**Density, formation energy and volume per atom of crystals that contain tellurium**

Calculations with PET-MAD-S 1.6+D3(BJ) in UPET 0.3.1 give the density, formation energy and volume per atom of the 12 crystals that contain tellurium listed here. The mean atomic mass follows from the formula alone and does not come from the calculations.

| crystal | density (g/cm³) | formation energy (eV/atom) | volume per atom (Å³) | mean atomic mass (u) |
|---|---|---|---|---|
| MgTe (rock salt) | 4.90 | −1.02 | 25.73 | 76 |
| Mo4Te3S5 (Pm) | 6.21 | −0.72 | 20.66 | 77 |
| ZnCd3TeS3 (R3m) | 5.09 | −0.78 | 25.56 | 78 |
| Zn6Te4SeS (C222) | 5.51 | −0.66 | 25.44 | 84 |
| Ga12Te9SeS2 (P31m) | 5.22 | −0.49 | 28.23 | 89 |
| Ga2CuAgTe3Se (P1) | 5.93 | −0.32 | 27.05 | 97 |
| BaAgTeF (P4/nmm) | 6.63 | −2.24 | 24.52 | 98 |
| Sb4Te2Se3S (Cm) | 5.87 | −0.22 | 28.60 | 101 |
| In4Te2SeS (Pm) | 5.49 | −0.56 | 31.18 | 103 |
| Zn2HgTe2Se (Imm2) | 6.53 | −0.48 | 28.21 | 111 |
| ZnCd2Te3 (Cc) | 5.79 | −0.55 | 32.16 | 112 |
| HgZnTe2 (P3m1) | 6.91 | −0.36 | 31.31 | 130 |

On the whole, the volume per atom and the mean atomic mass rise together: where the volume per atom is larger, the mean atomic mass is mostly higher too. The trend does not hold everywhere. Compared with BaAgTeF, MgTe has a larger volume per atom (25.73 Å³ against 24.52 Å³), but its mean atomic mass is lower (76 u against 98 u).